# Crystals that contain sulfur: band gaps

The band gaps given here for 9 crystals that contain sulfur are computed values. They come from AM05+U calculations carried out with VASP 6.6.1. The crystal structures were relaxed beforehand with PBEsol. The mean atomic mass is given for reference. It is obtained from the formula, not from the calculations.

| crystal | structure | mean atomic mass (u) | band gap (eV) |
|---|---|---|---|
| Ca2Ti2S3O3 | Fmm2 | 32 | 0.93 |
| ZnS | R3m | 49 | 2.74 |
| Ca2Hf2S3O3 | Fmm2 | 58 | 1.57 |
| HfTiS4 | Pc | 59 | 0.44 |
| HfVS4 | Pc | 60 | 0.00 |
| CdZnS2 | P-4m2 | 60 | 1.71 |
| CdZnS2 | P3m1 | 60 | 1.60 |
| CdZnS2 | R3m | 60 | 1.55 |
| Au3PS4 | Pmn2_1 | 94 | 0.91 |

Of all crystals listed, ZnS has the largest band gap (2.74 eV). HfVS4 has the smallest band gap (0.00 eV). The data give no sign of a systematic connection between mean atomic mass and band gap.